Crystals of space group I4/mmm: minimum direct gaps

In this exercise we work with 8 crystals of space group I4/mmm, whose minimum direct gaps were computed at the r2SCAN level in VASP 6.6.1. These values were computed on structures relaxed beforehand with PBE. Mean atomic masses need no calculation of this kind, since they follow from the formula.

```
crystal,mean atomic mass (u),minimum direct gap (eV)
Bi2SO2,96,1.89
SnPb2O4,85,2.59
RbAgO,70,1.77
K4I2O,61,1.70
KAgO,54,1.92
Na5Br4Cl,47,4.95
Sc3In2N5,43,1.00
NaLiO,15,2.37
```

The minimum direct gap ranges from 1.00 eV for Sc3In2N5 up to 4.95 eV for Na5Br4Cl. For this set, knowing mean atomic mass tells us little about minimum direct gap.